The numbers below are calculated, not measured: bulk modulus, shear modulus and volume per atom for 17 crystals of four elements, obtained with MACE-MPA-0 in MACE 0.3.16.

\begin{tabular}{lrrr}
\hline
crystal & bulk modulus (GPa) & shear modulus (GPa) & volume per atom (Å³) \\
\hline
Ta3CrMo2N6 (P3m1) & 367 & 155 & 10.3 \\
ZrIr2MoSi2 (Pmn2\_1) & 228 & 97 & 15.1 \\
ScGaB2N4 (Amm2) & 224 & 61 & 9.1 \\
Fe2Ni4PdPt (Pm) & 198 & 91 & 12.5 \\
La2CrNiO6 (Fm-3m) & 191 & 73 & 11.9 \\
Co2NiPtSi4 (Pm) & 182 & 83 & 12.7 \\
Y2Sc2InN5 (P1) & 173 & 118 & 13.1 \\
TiCo2RuSi8 (Pmm2) & 153 & 48 & 14.2 \\
LuGaIn2O6 (P-6m2) & 153 & 56 & 13.2 \\
Mg2GeSnN4 (Pc) & 132 & 63 & 13.3 \\
AlBPN (Pmc2\_1) & 110 & 44 & 12.0 \\
LiGaAgPt (F-43m) & 98 & 13 & 15.5 \\
Y4PClO4 (P2/m) & 94 & 52 & 17.1 \\
GaInAsP (Pmm2) & 64 & 29 & 25.1 \\
NaTi2AsC (P4mm) & 59 & 15 & 19.9 \\
AlGa4BSb6 (Cm) & 54 & 26 & 27.7 \\
AlGa4In3Sb8 (P3m1) & 46 & 23 & 32.1 \\
\hline
\end{tabular}

On the whole, bulk modulus and shear modulus rise together here. Where the bulk modulus is higher, the shear modulus is usually higher as well. Compare ScGaB2N4 with Y2Sc2InN5. Although ScGaB2N4 has the higher bulk modulus, 224 GPa against 173 GPa, its shear modulus of 61 GPa is lower than that of Y2Sc2InN5, 118 GPa. LiGaAgPt and AlGa4BSb6 are also an exception. The bulk modulus of LiGaAgPt (98 GPa) is higher than that of AlGa4BSb6 (54 GPa), and still the shear modulus of LiGaAgPt (13 GPa) is lower than the 26 GPa of AlGa4BSb6. The shear modulus ranges from 13 GPa for LiGaAgPt up to 155 GPa for Ta3CrMo2N6.